Calculations with RPBE in the unnamed plane-wave code gave bulk modulus and band gap for 9 crystals of three elements. The table collects the results. The column of mean atomic mass needs no calculation. The formula fixes it.

```
crystal                     bulk modulus (GPa)  mean atomic mass (u)  band gap (eV)
LaAlO3 (cubic perovskite)                  179                    43           3.56
ZnAl2O4 (spinel)                           176                    26           3.78
LiInTe2 (chalcopyrite)                      21                    94           1.39
MgAl2O4 (spinel)                           171                    20           5.04
CsPbI3 (cubic perovskite)                   12                   144           1.73
KMgF3 (cubic perovskite)                    57                    24           7.62
CsPbBr3 (cubic perovskite)                  16                   116           2.09
PbTiO3 (cubic perovskite)                  159                    61           1.71
MgO2H2 (P-3m1)                               2                    12           3.42
```

Crystals with a higher mean atomic mass mostly have a smaller band gap. The rule has exceptions. The tendency fails for ZnAl2O4 and MgO2H2. The mean atomic mass is 26 u for ZnAl2O4 and 12 u for MgO2H2. The band gap is 3.78 eV for ZnAl2O4 and 3.42 eV for MgO2H2, so that of ZnAl2O4 is larger.

The band gaps here come from RPBE. Such values are usually smaller than measured ones.